Calculated values of Fermi velocity, density of states near the Fermi level and mean nearest-neighbour distance are given below for 15 crystals that contain hydrogen. All were obtained with PBEsol in SIESTA.

```
crystal,structure,mean Fermi velocity (×10⁵ m/s),DOS within 0.2 eV of the Fermi level (states/eV per atom),mean nearest-neighbour distance (Å)
HfH2,I4/mmm,5.01,0.169,2.0324
LuH2,fluorite,7.26,0.190,2.1462
ScNbH2,Pmmm,3.23,0.461,1.9339
ScVH2,Pmmm,2.47,0.559,1.8256
TaH2,fluorite,5.52,0.354,1.9466
TaVH,Cm,4.47,0.618,1.8288
TiH2,fluorite,1.96,0.560,1.8974
ScTaH2,Pmmm,3.44,0.379,1.9229
TiCrH,Amm2,3.45,0.773,1.8280
LaH,NiAs type,3.42,0.661,2.6184
Mn2HN,R-3m,3.05,0.463,1.9444
VH2,fluorite,3.55,0.453,1.8075
ZrH2,I4/mmm,4.45,0.197,2.0667
ScH2,fluorite,5.68,0.233,2.0471
YH2,fluorite,6.37,0.225,2.2320
```

The highest Fermi velocity in the table is found for LuH2 (7.26 ×10⁵ m/s), the lowest for TiH2 (1.96 ×10⁵ m/s). Crystals with a higher density of states near the Fermi level tend to have a lower Fermi velocity, though not without exceptions. The tendency does not hold for TaVH compared with ScNbH2. With density of states near the Fermi level values of 0.618 states/eV per atom and 0.461 states/eV per atom, their Fermi velocities are 4.47 ×10⁵ m/s and 3.23 ×10⁵ m/s, so the Fermi velocity of TaVH is higher. The series ScVH2 2.47 ×10⁵ m/s, ScNbH2 3.23 ×10⁵ m/s, ScTaH2 3.44 ×10⁵ m/s, in which one element is exchanged down its group, shows the Fermi velocity rising at each step.